This table covers 13 crystals of three elements. Its columns hold the volume per atom and elastic constant C11, which we obtain from PBEsol calculations in VASP.

| crystal | structure | volume per atom (Å³) | C11 (GPa) |
|---|---|---|---|
| Zr2TaC3 | I4/mmm | 12.075 | 521 |
| Ti3InN2 | P6_3/mmc | 12.428 | 347 |
| ZrNi4Cu | F-43m | 12.185 | 303 |
| ZrCoBi | half-Heusler | 19.290 | 261 |
| ScNiP | half-Heusler | 14.767 | 241 |
| TiAlAu | half-Heusler | 18.326 | 186 |
| BaNaF3 | cubic perovskite | 14.710 | 150 |
| MgPb3S4 | R-3m | 23.624 | 98 |
| AgInTe2 | R-3m | 26.048 | 94 |
| CsMg4P3 | P4/mmm | 24.600 | 90 |
| SrHBr | P4/nmm | 20.878 | 74 |
| NaSrP | half-Heusler | 28.343 | 69 |
| Mg2HgTe3 | P3m1 | 33.798 | 59 |

The elastic constant C11 is highest for Zr2TaC3 and lowest for Mg2HgTe3: 521 GPa against 59 GPa. On the whole, the crystals with the larger volume per atom have the lower elastic constant C11. Compare ZrCoBi and BaNaF3. The volume per atom of ZrCoBi is larger, 19.290 Å³ against 14.710 Å³, but its elastic constant C11 is higher: 261 GPa against 150 GPa. Another exception appears when we compare AgInTe2 with SrHBr. Although AgInTe2 shows the larger volume per atom (26.048 Å³ against 20.878 Å³ for SrHBr), its elastic constant C11 is higher, with 94 GPa against 74 GPa.